Calculations with WC in FLEUR MaX-R8.1 gave the density of states near the Fermi level and Fermi velocity of 18 crystals with the Heusler structure. These values are collected in the table. The crystal structures were relaxed beforehand with PBEsol. Mean atomic mass depends only on the formula. It is not a result of the calculations.

```
crystal  DOS within 0.2 eV of the Fermi level (states/eV per atom)  mean Fermi velocity (×10⁵ m/s)  mean atomic mass (u)
LiCu2Ge                                                      0.231                            10.8                  51.7
Zn2AgAu                                                      0.235                            14.3                 108.9
Li2CuP                                                       0.292                             5.3                  27.1
Li2MgIn                                                      0.303                            10.0                  38.3
Li2CuSb                                                      0.325                             6.6                  49.8
BeCo2Si                                                      0.385                             3.3                  38.7
ScAlAg2                                                      0.392                             6.1                  71.9
LiPd2Pb                                                      0.423                             7.9                 106.7
BeCo2Ge                                                      0.488                             2.9                  49.9
TaNbMo2                                                      0.587                             8.1                 116.4
TiInAg2                                                      0.587                             3.8                  94.6
CdRh2Sn                                                      0.614                             3.8                 109.2
TiNi2Sn                                                      0.653                             3.1                  71.0
AlFe2Si                                                      0.762                             3.3                  41.7
ZrRh2Sn                                                      0.933                             2.9                 103.9
Hf2ZnPd                                                      1.240                             3.1                 132.2
Co2WSi                                                       1.400                             2.0                  82.4
TiV2W                                                        1.682                             3.8                  83.4
```

The Fermi velocity ranges from 2.0 ×10⁵ m/s for Co2WSi to 14.3 ×10⁵ m/s for Zn2AgAu. The Fermi velocity tends to fall as the density of states near the Fermi level rises. It is mostly lower where the density of states near the Fermi level is higher. TiV2W is an exception. Its density of states near the Fermi level is higher than that of BeCo2Ge, 1.682 states/eV per atom against 0.488 states/eV per atom. Yet its Fermi velocity is higher, 3.8 ×10⁵ m/s against 2.9 ×10⁵ m/s.